## Films with (311) faces and their surface energy, density of states near the Fermi level and mean nearest-neighbour distance

The table below lists the surface energy, density of states near the Fermi level and mean nearest-neighbour distance of 7 films with (311) faces, calculated with PBEsol in GPAW.

| crystal | crystal structure | film | surface energy (J/m²) | DOS within 0.2 eV of the Fermi level (states/eV per atom) | mean nearest-neighbour distance (Å) |
|---|---|---|---|---|---|
| AuGe2(311) | fluorite | 5.6 Å | 0.7 | 0.39 | 2.5718 |
| Cu(311) | fcc | 9.7 Å | 1.9 | 0.33 | 2.4754 |
| Pt(311) | fcc | 5.9 Å | 2.2 | 1.19 | 2.5281 |
| Nb(311) | bcc | 5.0 Å | 2.7 | 1.32 | 2.5525 |
| Rh(311) | fcc | 8.0 Å | 2.9 | 1.72 | 2.6077 |
| Ta(311) | bcc | 3.5 Å | 3.0 | 1.44 | 2.6286 |
| Mo(311) | bcc | 3.8 Å | 3.3 | 1.03 | 2.3935 |

Crystals with a larger mean nearest-neighbour distance mostly have a higher density of states near the Fermi level as well. One case against the tendency: AuGe2(311), with a larger mean nearest-neighbour distance than Pt(311) (2.5718 Å against 2.5281 Å), has a density of states near the Fermi level of 0.39 states/eV per atom, which is lower than the 1.19 states/eV per atom of Pt(311). The density of states near the Fermi level ranges from 0.33 states/eV per atom for Cu(311) to 1.72 states/eV per atom for Rh(311).